Calculations with PBEsol in VASP give the longitudinal speed of sound, Debye temperature, volume per atom and elastic constant C44 shown here. The set holds 13 crystals with the Heusler structure.

```
crystal  longitudinal speed of sound (km/s)  elastic Debye temperature (K)  volume per atom (Å³)  C44 (GPa)
LaTlHg2                                 2.6                          125.0                 25.60         25
LaCdHg2                                 2.9                          156.8                 24.26         24
TmInAg2                                 3.2                          170.9                 20.44         34
ScAlAu2                                 3.8                          197.8                 17.22         37
TaNbMo2                                 5.5                          365.8                 16.31         74
LiAg2Si                                 4.5                          318.5                 14.69         67
ZrFe2Sn                                 6.0                          462.7                 14.59        105
ScAlCu2                                 5.7                          416.4                 14.42         72
HfZnCu2                                 4.4                          288.6                 14.09         74
HfAlNi2                                 5.0                          325.2                 13.61         57
TaAlFe2                                 6.4                          532.5                 12.48        147
VAlCo2                                  7.1                          577.5                 11.48        138
VAlFe2                                  7.9                          676.0                 11.21        143
```

As a rule, a larger volume per atom goes with a lower longitudinal speed of sound. Some crystals may not follow it. Take TaNbMo2 and HfZnCu2. TaNbMo2 has the larger volume per atom, 16.31 Å³ against 14.09 Å³. But its longitudinal speed of sound is higher, 5.5 km/s against 4.4 km/s. Another case goes against the trend. Compare ZrFe2Sn with HfAlNi2. For volume per atom, ZrFe2Sn leads with 14.59 Å³, while HfAlNi2 has 13.61 Å³. For longitudinal speed of sound, the order does not follow: ZrFe2Sn has 6.0 km/s, HfAlNi2 has 5.0 km/s, so the value for ZrFe2Sn is higher. The 6 crystals that contain aluminium have a mean volume per atom of 13.40 Å³. The others average 18.57 Å³. Volume per atom spans from 11.21 Å³ for VAlFe2 to 25.60 Å³ for LaTlHg2. So LaTlHg2 has the largest volume per atom and VAlFe2 the smallest volume per atom.